Cobalt-doped crystals that contain tin: change in volume per atom, substitution energy and distance to the site's neighbours

Below are 7 cobalt-doped crystals that contain tin with their change in volume per atom, substitution energy and distance to the site's neighbours. All values were calculated with PBEsol using the unnamed code.

```
crystal	crystal structure	defect	change in volume (%)	substitution energy (eV)	mean distance to neighbours (Å)
Si13Sn	R3	Co-doped, cell of 28 atoms	-1.71	1.466	2.2582
Ni2CuAu3Sn2	Amm2	Co-doped, cell of 32 atoms	-0.49	0.604	2.6389
IrSn2	fluorite	Co-doped, cell of 24 atoms	-1.35	0.615	2.6731
Sn	diamond	Co-doped, cell of 32 atoms	-2.70	1.867	2.4497
Cu2ZnSnS4	I-4	Co-doped, cell of 32 atoms	-0.99	1.164	2.2236
Ir5Sn7	I4mm	Co-doped, cell of 36 atoms	-0.99	0.370	2.6829
Cu5AgSn2	Amm2	Co-doped, cell of 32 atoms	-0.68	0.372	2.7152
```

Crystals with a higher substitution energy mostly have a smaller distance to the site's neighbours. Co-doped Sn goes against this: its substitution energy is higher than that of Co-doped Cu2ZnSnS4 (1.867 eV against 1.164 eV), yet its distance to the site's neighbours is larger (2.4497 Å against 2.2236 Å). Substitution energy ranges from 0.370 eV for Co-doped Ir5Sn7 to 1.867 eV for Co-doped Sn.